### Titanium vacancies in crystals that contain silicon, calculated defect formation energy, outward shift of the neighbours and maximum shift of a host atom

Listed below are 10 titanium vacancies in crystals that contain silicon together with their defect formation energy, outward shift of the neighbours and maximum shift of a host atom. All values were calculated with PET-OMat-S using UPET 0.3.1.

<table>
<tr><th>crystal</th><th>crystal structure</th><th>defect</th><th>defect formation energy (eV)</th><th>mean outward shift of neighbours (Å)</th><th>max. shift of a host atom (Å)</th></tr>
<tr><td>Ti2PdIrSi4</td><td>Pm</td><td>Ti vacancy (site 2 of 2), cell of 31 atoms</td><td>1.3</td><td>-0.1</td><td>0.2</td></tr>
<tr><td>TiIrSi2</td><td>Pmc2_1</td><td>Ti vacancy, cell of 31 atoms</td><td>1.3</td><td>-0.1</td><td>0.2</td></tr>
<tr><td>Ti3NbSi4</td><td>Pmmm</td><td>Ti vacancy (site 3 of 3), −1.2% biaxial strain in the (001) plane, cell of 31 atoms</td><td>1.5</td><td>-0.1</td><td>0.2</td></tr>
<tr><td>Ti2SiGe</td><td>Pmmm</td><td>Ti vacancy (site 2 of 2), −1.2% biaxial strain in the (100) plane, cell of 31 atoms</td><td>1.7</td><td>-0.1</td><td>0.2</td></tr>
<tr><td>Ti10Si3Ge3</td><td>P-62m</td><td>Ti vacancy (5-fold site), cell of 31 atoms</td><td>3.1</td><td>0.0</td><td>0.1</td></tr>
<tr><td>ZrTi3Si8</td><td>Amm2</td><td>Ti vacancy (site 1 of 2), cell of 35 atoms</td><td>3.2</td><td>-0.1</td><td>0.1</td></tr>
<tr><td>Hf3Ti4TaSi8</td><td>Pm</td><td>Ti vacancy (site 3 of 4), cell of 31 atoms</td><td>3.2</td><td>0.0</td><td>0.1</td></tr>
<tr><td>TiSi2</td><td>Fddd</td><td>Ti vacancy, cell of 35 atoms</td><td>3.7</td><td>0.0</td><td>0.1</td></tr>
<tr><td>TiSiC2</td><td>R3m</td><td>Ti vacancy, cell of 27 atoms</td><td>6.9</td><td>0.1</td><td>0.3</td></tr>
<tr><td>HfTi2Si3C6</td><td>P31m</td><td>Ti vacancy, cell of 35 atoms</td><td>7.1</td><td>0.0</td><td>0.3</td></tr>
</table>

In general, the defect formation energy is higher where the outward shift of the neighbours is larger. An exception is found for the Ti vacancy in Ti10Si3Ge3 and the Ti vacancy in ZrTi3Si8: the outward shift of the neighbours of the Ti vacancy in Ti10Si3Ge3 is larger (0.0 Å against -0.1 Å), yet its defect formation energy is lower (3.1 eV against 3.2 eV).